# Crystals that contain selenium: mean nearest-neighbour distance, Poisson's ratio and maximum zone-centre phonon frequency without LO shift

Each row of the table belongs to one of 19 crystals that contain selenium and gives mean nearest-neighbour distance, Poisson's ratio and maximum zone-centre phonon frequency without LO shift, calculated with PET-OMat-S+D3(BJ) in UPET.

```json
[
  {"crystal": "GaInSe2", "structure": "P6_3mc", "mean nearest-neighbour distance (Å)": 2.5764, "Poisson's ratio": 0.2764, "max. phonon at Γ, no LO shift (cm⁻¹)": 260.7},
  {"crystal": "Sb4Te5Se", "structure": "P2/m", "mean nearest-neighbour distance (Å)": 3.0038, "Poisson's ratio": 0.2703, "max. phonon at Γ, no LO shift (cm⁻¹)": 171.8},
  {"crystal": "ScSb3Te5Se", "structure": "Pm", "mean nearest-neighbour distance (Å)": 2.8769, "Poisson's ratio": 0.2691, "max. phonon at Γ, no LO shift (cm⁻¹)": 225.2},
  {"crystal": "GeSn4Se5S5", "structure": "P3m1", "mean nearest-neighbour distance (Å)": 2.6206, "Poisson's ratio": 0.2856, "max. phonon at Γ, no LO shift (cm⁻¹)": 337.6},
  {"crystal": "Al8Se5S3", "structure": "P3m1", "mean nearest-neighbour distance (Å)": 2.4024, "Poisson's ratio": 0.2464, "max. phonon at Γ, no LO shift (cm⁻¹)": 469.1},
  {"crystal": "GaTlTeSe", "structure": "P-6m2", "mean nearest-neighbour distance (Å)": 2.6956, "Poisson's ratio": 0.2627, "max. phonon at Γ, no LO shift (cm⁻¹)": 271.4},
  {"crystal": "Zr2Hf3SeS9", "structure": "Cm", "mean nearest-neighbour distance (Å)": 2.5478, "Poisson's ratio": 0.2207, "max. phonon at Γ, no LO shift (cm⁻¹)": 337.8},
  {"crystal": "TiSn3SeS7", "structure": "P3m1", "mean nearest-neighbour distance (Å)": 2.5493, "Poisson's ratio": 0.2776, "max. phonon at Γ, no LO shift (cm⁻¹)": 365.5},
  {"crystal": "GaIn3Te2Se2", "structure": "Cm", "mean nearest-neighbour distance (Å)": 2.6574, "Poisson's ratio": 0.2741, "max. phonon at Γ, no LO shift (cm⁻¹)": 237.3},
  {"crystal": "Zn2BeSe2S", "structure": "Imm2", "mean nearest-neighbour distance (Å)": 2.2938, "Poisson's ratio": 0.2913, "max. phonon at Γ, no LO shift (cm⁻¹)": 534.3},
  {"crystal": "MoTeSe", "structure": "P-6m2", "mean nearest-neighbour distance (Å)": 2.6237, "Poisson's ratio": 0.2405, "max. phonon at Γ, no LO shift (cm⁻¹)": 337.1},
  {"crystal": "BeCd2Te2Se", "structure": "P3m1", "mean nearest-neighbour distance (Å)": 2.5211, "Poisson's ratio": 0.3527, "max. phonon at Γ, no LO shift (cm⁻¹)": 517.5},
  {"crystal": "Ga2SeS", "structure": "P-6m2", "mean nearest-neighbour distance (Å)": 2.4109, "Poisson's ratio": 0.2261, "max. phonon at Γ, no LO shift (cm⁻¹)": 337.1},
  {"crystal": "As2Te2Se", "structure": "R3m", "mean nearest-neighbour distance (Å)": 2.7835, "Poisson's ratio": 0.3135, "max. phonon at Γ, no LO shift (cm⁻¹)": 226.2},
  {"crystal": "Zn4Te3Se", "structure": "P-43m", "mean nearest-neighbour distance (Å)": 2.5436, "Poisson's ratio": 0.3159, "max. phonon at Γ, no LO shift (cm⁻¹)": 191.5},
  {"crystal": "Sn3SeS5", "structure": "P3m1", "mean nearest-neighbour distance (Å)": 2.6021, "Poisson's ratio": 0.2833, "max. phonon at Γ, no LO shift (cm⁻¹)": 350.2},
  {"crystal": "Sb4Te2SeS3", "structure": "Pm", "mean nearest-neighbour distance (Å)": 2.7775, "Poisson's ratio": 0.2735, "max. phonon at Γ, no LO shift (cm⁻¹)": 254.0},
  {"crystal": "ZnHg2SeS2", "structure": "P3m1", "mean nearest-neighbour distance (Å)": 2.4825, "Poisson's ratio": 0.3545, "max. phonon at Γ, no LO shift (cm⁻¹)": 287.5},
  {"crystal": "ScAsTeSe2", "structure": "R3m", "mean nearest-neighbour distance (Å)": 2.7155, "Poisson's ratio": 0.2371, "max. phonon at Γ, no LO shift (cm⁻¹)": 261.0}
]
```

Of the crystals in the table, Sb4Te5Se has the largest mean nearest-neighbour distance, 3.0038 Å, and Zn2BeSe2S the smallest mean nearest-neighbour distance, 2.2938 Å. Crystals with a larger mean nearest-neighbour distance mostly have a lower maximum zone-centre phonon frequency without LO shift, though not without exceptions. Compare GaTlTeSe with Zn4Te3Se: GaTlTeSe has the larger mean nearest-neighbour distance, 2.6956 Å against 2.5436 Å, and still its maximum zone-centre phonon frequency without LO shift (271.4 cm⁻¹) is higher than that of Zn4Te3Se (191.5 cm⁻¹). The mean nearest-neighbour distance hardly separates TiSn3SeS7 (2.5493 Å) from Zn4Te3Se (2.5436 Å). Their maximum zone-centre phonon frequency without LO shift, however, does: 365.5 cm⁻¹ for TiSn3SeS7 and 191.5 cm⁻¹ for Zn4Te3Se.